For 11 crystals that contain selenium, the Poisson's ratio and mean nearest-neighbour distance listed here were obtained from calculations with PET-MAD-S 1.6, carried out in UPET 0.3.1. Some of these crystals exist only on paper, and calculations of this type do not indicate whether all of them can be produced.

| crystal | structure | Poisson's ratio | mean nearest-neighbour distance (Å) |
|---|---|---|---|
| GeSnTeSe | P4/mmm | 0.25 | 3.00 |
| K6TaNbSe8 | R3 | 0.33 | 2.75 |
| Cd4Te2SeS | P3m1 | 0.35 | 2.68 |
| CdSe | zinc blende | 0.36 | 2.66 |
| Cd6TeSe4S | Cm | 0.37 | 2.64 |
| ZnHgTeSe | P3m1 | 0.32 | 2.56 |
| Mg4TeSeS2 | Pm | 0.34 | 2.51 |
| Zn2Hg2SeS3 | Pmm2 | 0.35 | 2.42 |
| Cu2HgSiSe3S | Cm | 0.32 | 2.30 |
| BeCd2SeS2 | Imm2 | 0.33 | 2.28 |
| Zn3Be2SeS4 | I-4m2 | 0.27 | 2.25 |

The mean nearest-neighbour distance ranges from 2.25 Å for Zn3Be2SeS4 to 3.00 Å for GeSnTeSe. The Poisson's ratio and the mean nearest-neighbour distance do not appear to be related in any systematic way here.